The table lists ionisation energy, band gap and surface energy for 10 films with (001) faces. All values were calculated with PBE in the unnamed code.

\begin{tabular}{lrrrrr}
\hline
crystal & crystal structure & film & ionisation energy (eV) & band gap (eV) & surface energy (J/m²) \\
\hline
SiO2(001) & rutile & 16.2 Å & 6.7 & 2.45 & 2.55 \\
HfO2(001) & rutile & 9.7 Å & 6.0 & 3.92 & 1.62 \\
MgGeO3(001) & C2/m & 17.2 Å & 6.3 & 1.43 & 1.21 \\
TiO2(001) & I4\_1/amd & 19.4 Å & 6.2 & 1.43 & 1.04 \\
YSc2N3(001) & Cmcm & 11.7 Å & 3.4 & 0.26 & 0.97 \\
MnMoO4(001) & P2/c & 9.9 Å & 5.6 & 0.85 & 0.60 \\
Pb3Se2S(001) & Immm & 19.6 Å & 4.5 & 0.32 & 0.35 \\
CdAs(001) & Pbca & 12.3 Å & 4.5 & 0.38 & 0.34 \\
WPbO4(001) & I4\_1/a & 12.3 Å & 7.3 & 3.35 & 0.23 \\
AgReO4(001) & I4\_1/a & 5.8 Å & 7.5 & 2.47 & 0.13 \\
\hline
\end{tabular}

- HfO2(001) has the largest band gap in the table, 3.92 eV. YSc2N3(001) has the smallest, 0.26 eV.
- As a rule, where the band gap is larger, the ionisation energy is higher too.
- Against the trend, HfO2(001) has a larger band gap than SiO2(001), 3.92 eV against 2.45 eV, and an ionisation energy that is lower, 6.0 eV against 6.7 eV.
- Split the table into the 7 crystals that contain oxygen and the rest. The mean band gap is 2.27 eV in the first group and 0.32 eV in the second.